### Density of states near the Fermi level and Fermi velocity of crystals of space group P3m1

I calculated the density of states near the Fermi level and Fermi velocity of 13 crystals of space group P3m1 with WC in FLEUR, and the table below lists the results. The crystal structures had been relaxed with PBEsol before these calculations. Mean atomic masses follow from the formulas alone.

| crystal | DOS within 0.2 eV of the Fermi level (states/eV per atom) | mean Fermi velocity (×10⁵ m/s) | mean atomic mass (u) |
|---|---|---|---|
| CoNiRu | 1.4 | 3.003 | 73 |
| MnFeNi | 1.3 | 2.787 | 56 |
| AlRhIr | 0.9 | 3.394 | 107 |
| CoAg | 0.6 | 4.701 | 83 |
| ZrWC | 0.6 | 2.112 | 96 |
| TaSiC2 | 0.5 | 3.188 | 58 |
| HfWSi | 0.5 | 3.571 | 130 |
| ZnCuS2 | 0.5 | 4.024 | 48 |
| HfTiCN | 0.4 | 4.093 | 63 |
| TaNbN | 0.4 | 6.453 | 96 |
| HfWC | 0.4 | 2.253 | 125 |
| TiWC | 0.3 | 2.193 | 81 |
| In2CO | 0.2 | 4.269 | 64 |

The density of states near the Fermi level runs from 0.2 states/eV per atom for In2CO up to 1.4 states/eV per atom for CoNiRu. I checked whether the density of states near the Fermi level tracks the Fermi velocity, and in this set it does not in any clear way. I followed one element down its group: TiWC 0.3 states/eV per atom, ZrWC 0.6 states/eV per atom, HfWC 0.4 states/eV per atom. The density of states near the Fermi level goes up at some steps and down at others.